For 10 crystals that contain indium, the band gaps were calculated in GPAW with HSE06@PBE. The results are tabulated here. Geometries come from an earlier relaxation with PBEsol. The mean atomic mass requires no calculation beyond the formula.

\begin{tabular}{lrrr}
\hline
crystal & structure & band gap (eV) & mean atomic mass (u) \\
\hline
LiInTe & Pnma & 0.8 & 83.1 \\
InAgO2 & P6\_3/mmc & 1.5 & 63.7 \\
Al2InAsP2 & I-4m2 & 2.2 & 50.9 \\
AlGa5In2N8 & Cm & 2.3 & 44.8 \\
AlGa6InN8 & P-42m & 2.8 & 42.0 \\
MgIn2O4 & Imma & 2.9 & 45.4 \\
InAlN2 & R-3m & 3.0 & 42.5 \\
LiInMoO4 & Cm & 3.5 & 40.2 \\
Al3InN4 & Cm & 3.5 & 31.5 \\
Ga3InO6 & R-3 & 3.7 & 42.0 \\
\hline
\end{tabular}

LiInTe sits at the bottom in band gap with 0.8 eV. Ga3InO6 sits at the top with 3.7 eV. In most cases, the mean atomic mass is lower where the band gap is larger. InAlN2 runs against this: its band gap is larger than that of AlGa6InN8 (3.0 eV against 2.8 eV), yet its mean atomic mass is higher (42.5 u against 42.0 u). Not all crystals here are known to be makeable. Some exist only as calculated structures.